**Calculated maximum gap near the Fermi level and maximum atomic spin moment of point defects in crystals that contain gallium**

Here we report calculated maximum gap near the Fermi level and maximum atomic spin moment for 6 point defects in crystals that contain gallium. All values come from PBE+D3 calculations run in SIESTA. The crystal structures had been relaxed with PBE before these calculations.

| crystal | crystal structure | defect | max. gap near the Fermi level (eV) | max. spin moment of an atom (μB) |
|---|---|---|---|---|
| AlGaO3 | R32 | Ga vacancy, cell of 39 atoms | 3.34 | 0.462 |
| Ga2TeSe | – | Se-on-Ga antisite (next to 1 Ga and 3 Te), sheet, cell of 64 atoms | 0.38 | 0.342 |
| Mg2AlGa3O8 | Cm | Ga vacancy (4-fold site), cell of 27 atoms | 2.46 | 0.550 |
| ZnGa2S4 | I-4 | Pb-doped, cell of 35 atoms | 1.26 | 0.176 |
| BaLaGaO4 | I4mm | Ga vacancy, cell of 34 atoms | 3.03 | 0.298 |
| Ga2CdS4 | I-4 | Ga vacancy (site 2 of 2), cell of 34 atoms | 1.72 | 0.593 |

Knowing the maximum gap near the Fermi level of a crystal in this set says little about its maximum atomic spin moment.